**Crystals that contain platinum: density of states near the Fermi level, mean nearest-neighbour distance and density**

The following 15 crystals that contain platinum were calculated with LDA in SIESTA, and the table gives their density of states near the Fermi level, mean nearest-neighbour distance and density. The mean atomic mass is not a calculated quantity. It follows directly from the chemical formula.

```
crystal,mean atomic mass (u),DOS within 0.2 eV of the Fermi level (states/eV per atom),mean nearest-neighbour distance (Å),density (g/cm³)
CoPt (CsCl type),127,1.9,2.5487,16.547
PtRu (WC type),148,1.3,2.6819,17.599
CoNiPt2 (P3m1),127,1.2,2.4800,16.482
CuPt (CsCl type),129,1.0,2.5547,16.731
NiPtSe2 (R3m),103,0.6,2.3723,9.862
TaPt2Te6 (C2/m),149,0.5,2.7118,9.688
AuPt (WC type),196,0.5,2.7705,20.601
TiCu4Pt (F-43m),83,0.4,2.4772,11.329
PtSn (NiAs type),157,0.4,2.7170,13.150
CoAu2PtSi4 (Pm),95,0.4,2.3647,10.729
TaPtAs2Cl2 (Pm),99,0.3,2.4810,8.271
HfPtTe2Se2 (Pm),131,0.3,2.6168,9.089
LiAl2Pt (Heusler),64,0.2,2.5991,7.863
Al3NiPt (P3m1),67,0.2,2.4544,7.713
Mg2PtPb (P6_3/mmc),113,0.2,2.6982,9.371
```

The highest density in the table belongs to AuPt (20.601 g/cm³), the lowest to Al3NiPt (7.713 g/cm³). A higher density of states near the Fermi level mostly goes with a higher density in this set. The tendency does not hold for CoNiPt2 compared with AuPt. With a higher density of states near the Fermi level (1.2 states/eV per atom, against 0.5 states/eV per atom for AuPt), CoNiPt2 has a lower density, 16.482 g/cm³ against 20.601 g/cm³. A further exception is NiPtSe2. Its density of states near the Fermi level is higher than that of PtSn (0.6 states/eV per atom against 0.4 states/eV per atom), yet its density is lower (9.862 g/cm³ against 13.150 g/cm³).

LDA usually gives volumes slightly smaller than measured, and hence densities slightly too high.